# Defect formation energy and maximum gap near the Fermi level of point defects in crystals that contain aluminium

The defect formation energy and maximum gap near the Fermi level in this table came from PBEsol calculations run in VASP 6.6.1, one for each of the 18 point defects in crystals that contain aluminium.

| crystal | crystal structure | defect | defect formation energy (eV) | max. gap near the Fermi level (eV) |
|---|---|---|---|---|
| Al2GaAs3 | Imm2 | As vacancy (next to 2 Al and 2 Ga), cell of 29 atoms | 3.725 | 0.51 |
| AlP | wurtzite | P-on-Al antisite, cell of 36 atoms | 1.627 | 0.57 |
| AlGa5As3P3 | Cm | Al-on-P antisite (site 3 of 3), cell of 36 atoms | 2.814 | 0.77 |
| GaAlAs2 | P3m1 | Al interstitial, −0.8% biaxial strain in the (0001) plane, cell of 37 atoms | 1.947 | 0.78 |
| Al4Sb3As | P-43m | O interstitial, cell of 33 atoms | −1.943 | 0.80 |
| Al3As2P | P3m1 | Li interstitial, cell of 25 atoms | 0.239 | 1.18 |
| Al3In5N8 | Cm | N vacancy (site 6 of 8), cell of 31 atoms | 3.086 | 1.26 |
| MgZnAl4O8 | F-43m | H interstitial, cell of 29 atoms | 2.937 | 1.31 |
| Al3Ga2InN6 | Cm | Al vacancy (site 2 of 3), cell of 35 atoms | 9.293 | 1.49 |
| ScAlCu2O4 | P2/m | Sc-on-Cu antisite (6-fold site), cell of 32 atoms | −1.144 | 1.54 |
| TaNbAl2N4O2 | P1 | O vacancy (next to 1 Al and 1 Ta), cell of 29 atoms | 5.951 | 1.63 |
| AlGa2N3 | P6_3mc | N vacancy (next to 4 Ga), cell of 47 atoms | 3.669 | 1.85 |
| Ga3AlN4 | Cm | N vacancy (site 3 of 4), cell of 31 atoms | 4.153 | 1.92 |
| ZnAl2O4 | spinel | O vacancy, cell of 27 atoms | 5.894 | 2.51 |
| BaLaAlO4 | I4mm | O vacancy (site 1 of 3), cell of 34 atoms | 6.321 | 2.66 |
| ScAlIn2O6 | R3 | Li interstitial, cell of 41 atoms | 0.061 | 2.70 |
| Al2GaInO6 | R3 | Li interstitial, cell of 41 atoms | 0.856 | 2.92 |
| TaAlO4 | C2/m | Ta-on-Al antisite, cell of 36 atoms | 3.086 | 2.92 |

With almost equal maximum gaps near the Fermi level (2.66 eV for the O vacancy in BaLaAlO4, 2.70 eV for the Li interstitial in ScAlIn2O6), the two still differed clearly in defect formation energy, 6.321 eV against 0.061 eV. The maximum gaps near the Fermi level and defect formation energies in the table did not line up in any clear way.

All defects were taken as neutral, with energies referred to atoms exchanged with the pure elements.